# Calculated distance to the site's neighbours, substitution energy and change in volume per atom for antimony-doped crystals

The table below covers 16 antimony-doped crystals and gives the distance to the site's neighbours, substitution energy and change in volume per atom of each. PET-MAD-S 1.6 calculations in UPET supply every value.

| crystal | crystal structure | defect | mean distance to neighbours (Å) | substitution energy (eV) | change in volume (%) |
|---|---|---|---|---|---|
| In2TeC | R3m | Sb-doped, cell of 28 atoms | 2.808 | 1.07 | −0.325 |
| Si3Ge3N8 | Pm | Sb-doped, cell of 28 atoms | 1.943 | 3.28 | 2.829 |
| Li7Pb2 | Cmmm | Sb-doped, cell of 36 atoms | 3.098 | −1.27 | −0.288 |
| C | diamond | Sb-doped, cell of 54 atoms | 1.867 | 13.24 | 5.965 |
| Si3Ge2SnC2 | P3m1 | Sb-doped, cell of 32 atoms | 2.203 | 1.15 | 0.315 |
| SiGe11 | Cm | Sb-doped, cell of 24 atoms | 2.629 | 0.71 | 2.785 |
| Li3Ag3Sn2 | Pmm2 | Sb-doped, cell of 32 atoms | 2.964 | −0.39 | 0.387 |
| WSi2 | P6_222 | Sb-doped, cell of 27 atoms | 2.706 | 3.26 | 2.896 |
| W2Si3Ge | P2/m | Sb-doped, cell of 24 atoms | 2.732 | 1.85 | 2.438 |
| Ir5Sn7 | I4mm | Sb-doped, cell of 36 atoms | 3.009 | 0.11 | 0.054 |
| Hf5Si3 | P6_3/mcm | Sb-doped, cell of 32 atoms | 2.969 | 0.77 | 1.505 |
| RhSi | P2_13 | Sb-doped, cell of 32 atoms | 2.608 | 2.10 | 2.642 |
| HfSiC2 | Cmc2_1 | Sb-doped, +1.5% biaxial strain in the (10-10) plane, cell of 32 atoms | 2.168 | 1.86 | 1.457 |
| Au5Sn | R32 | Sb-doped, cell of 24 atoms | 3.051 | 0.62 | 1.844 |
| Ge7SnC4 | Cm | Sb-doped, cell of 36 atoms | 2.284 | 1.05 | 1.788 |
| CaSi | Cmcm | Sb-doped, cell of 32 atoms | 2.686 | −0.45 | 1.397 |

The data show a tendency for the distance to the site's neighbours to fall as the substitution energy rises, so crystals with a higher substitution energy mostly show a smaller distance to the site's neighbours. Compare Sb-doped Hf5Si3 with Sb-doped CaSi: Sb-doped Hf5Si3 has a higher substitution energy (0.77 eV against −0.45 eV), and still its distance to the site's neighbours is larger (2.969 Å against 2.686 Å). The table's highest substitution energy belongs to Sb-doped C (13.24 eV), its lowest to Sb-doped Li7Pb2 (−1.27 eV). Each defect energy describes a neutral defect whose atoms come from or go to the pure elements.